The formation energy and volume per atom given here for 16 crystals that contain sulfur are computed values. They come from rev-vdW-DF2 calculations carried out with CP2K. The mean atomic mass is not a calculated result. It follows directly from the chemical formula.

| crystal | formation energy (eV/atom) | volume per atom (Å³) | mean atomic mass (u) |
|---|---|---|---|
| ZrHf3S8 (P2/m) | -1.8084 | 21.6 | 74 |
| Ti2SeS3 (P3m1) | -1.2875 | 20.0 | 45 |
| Nb3SeS5 (Cm) | -1.1669 | 19.9 | 58 |
| Nb2SnS6 (P-3m1) | -0.9366 | 20.4 | 55 |
| HfPtTe2S2 (Pm) | -0.8500 | 24.6 | 115 |
| TaPtS4 (C2/m) | -0.8036 | 19.6 | 84 |
| TiMoTe2S2 (P3m1) | -0.8018 | 22.6 | 77 |
| Cd2SeS (R-3m) | -0.5924 | 22.3 | 84 |
| ZrSiSnS6 (P3m1) | -0.5619 | 20.3 | 48 |
| Sn2SeS (Amm2) | -0.5158 | 26.8 | 87 |
| Ge2SeS (Pmn2_1) | -0.3723 | 22.8 | 64 |
| Ge2TeS (P4/mmm) | -0.1726 | 24.4 | 76 |
| Ge4Se7S (Pm) | -0.1488 | 23.0 | 73 |
| Hg6Te3Se2S (P3m1) | -0.1004 | 33.1 | 148 |
| W4Te7S (Cm) | -0.0715 | 25.6 | 138 |
| Se7S (Cm) | 0.1119 | 23.7 | 73 |

In this table, volume per atom and formation energy mostly rise together. A few crystals may depart from this. The trend does not hold for ZrHf3S8 and TaPtS4. ZrHf3S8 has a larger volume per atom than TaPtS4 (21.6 Å³ and 19.6 Å³). Its formation energy of -1.8084 eV/atom is still lower than the -0.8036 eV/atom of TaPtS4.

The tendency also fails for HfPtTe2S2 compared with ZrSiSnS6. The volume per atom is 24.6 Å³ for HfPtTe2S2 and 20.3 Å³ for ZrSiSnS6, so HfPtTe2S2 has the larger volume per atom. The formation energy is -0.8500 eV/atom for HfPtTe2S2 and -0.5619 eV/atom for ZrSiSnS6, so that of HfPtTe2S2 is lower. Of all crystals listed, Se7S has the highest formation energy (0.1119 eV/atom). ZrHf3S8 has the lowest formation energy (-1.8084 eV/atom).